### Table of estimated Vickers hardness and elastic constant C12 for crystals that contain antimony

Scope: 11 crystals that contain antimony. Quantities: estimated Vickers hardness and elastic constant C12. Method: MACE-MPA-0, run in MACE. No calculation is needed for the mean atomic mass, which follows from the formula.

```
crystal     structure  estimated Vickers hardness (GPa)  C12 (GPa)  mean atomic mass (u)
AlIn2Sb3         P3m1                               2.8         30                103.65
GaIn3Sb4          R3m                               2.8         29                112.65
InAlSb2           R3m                               3.0         30                 96.33
Al3SbP2          P3m1                               5.2         54                 44.11
InB5Sb4P2        P3m1                               6.4         80                 59.82
In4SbP3         P-43m                               3.5         49                 84.25
AlB2Sb2As        P3m1                               6.1         72                 61.17
Ga4InSb4P         I-4                               3.9         32                 91.17
AlGaIn2Sb4      P-42m                               3.1         37                101.67
Al4SbAs2P         R3m                               5.0         52                 51.31
Ga4InSbP4         R3m                               5.0         41                 63.94
```

Crystals with a higher estimated Vickers hardness mostly have a higher elastic constant C12 as well. The tendency does not hold for Ga4InSb4P and In4SbP3. Although Ga4InSb4P has the higher estimated Vickers hardness, 3.9 GPa against 3.5 GPa, its elastic constant C12 of 32 GPa is lower than the 49 GPa of In4SbP3.